For this report, the elastic constant C44 and formation energy of 10 crystals that contain titanium were calculated with PET-OMAD-S using UPET 0.3.1, and the results are collected in the following table.

```
crystal     structure  C44 (GPa)  formation energy (eV/atom)
HfTiRuN3         P3m1     159.62                      -1.158
TiMoCN            R3m     193.99                      -0.871
TiMo3N4         P-6m2     213.70                      -0.905
TiTaWC3          I4mm     116.50                      -0.546
TiNbAl2Ru4     P4/mmm     104.98                      -0.723
TiTaCuRu        F-43m      45.66                      -0.173
Ti2PN            R-3m     123.30                      -1.477
HfTi2TaN4        P3m1     117.78                      -1.740
TiAl2Ru         F-43m      95.40                      -0.527
TiAlWMo         F-43m      73.59                      -0.098
```

Crystals with a higher elastic constant C44 tend to have a lower formation energy, although this is a general tendency and not a strict rule. An example that breaks the trend is TiMoCN, whose elastic constant C44 of 193.99 GPa is higher than the 117.78 GPa of HfTi2TaN4, but whose formation energy of -0.871 eV/atom is higher than the -1.740 eV/atom of HfTi2TaN4.

Calculations like these do not establish whether all of the crystals can be made in practice, and some of them exist only on paper.